Calculated values of the longitudinal speed of sound, shear modulus and transverse speed of sound follow for 12 crystals that contain magnesium. The method is rigid-ion Morse, and the program is LAMMPS.

| crystal | structure | longitudinal speed of sound (km/s) | shear modulus (GPa) | transverse speed of sound (km/s) |
|---|---|---|---|---|
| MgZnSn2O6 | Cm | 4.89 | 36.57 | 2.5 |
| SrMgO2 | Pnma | 5.35 | 36.91 | 2.9 |
| Mg4SiSnO8 | F-43m | 7.43 | 57.56 | 3.7 |
| Mg4SiGeO8 | P3m1 | 7.09 | 49.34 | 3.8 |
| MgZnGe4O10 | Amm2 | 7.62 | 88.40 | 4.1 |
| Mg2ZrTiO6 | R3 | 7.71 | 70.96 | 4.1 |
| MgTi2NiO6 | R3 | 7.99 | 81.05 | 4.3 |
| MgZnO2 | P4/nmm | 7.67 | 106.51 | 4.4 |
| Mg5ZnSi2O10 | C2/m | 8.35 | 71.77 | 4.5 |
| Ca3MgO4 | P4/mmm | 8.05 | 70.15 | 4.6 |
| Mg5Zn2O7 | C2/m | 8.24 | 104.14 | 4.8 |
| MgSiO3 | C2/m | 8.78 | 81.20 | 5.0 |

A higher transverse speed of sound generally goes with a higher longitudinal speed of sound. Mg4SiGeO8 and Mg4SiSnO8 run against this tendency. Mg4SiGeO8 has the higher transverse speed of sound, 3.8 km/s against 3.7 km/s, but its longitudinal speed of sound, 7.09 km/s, is lower than the 7.43 km/s of Mg4SiSnO8. In the table, MgSiO3 has the highest longitudinal speed of sound, at 8.78 km/s, and MgZnSn2O6 has the lowest longitudinal speed of sound, at 4.89 km/s.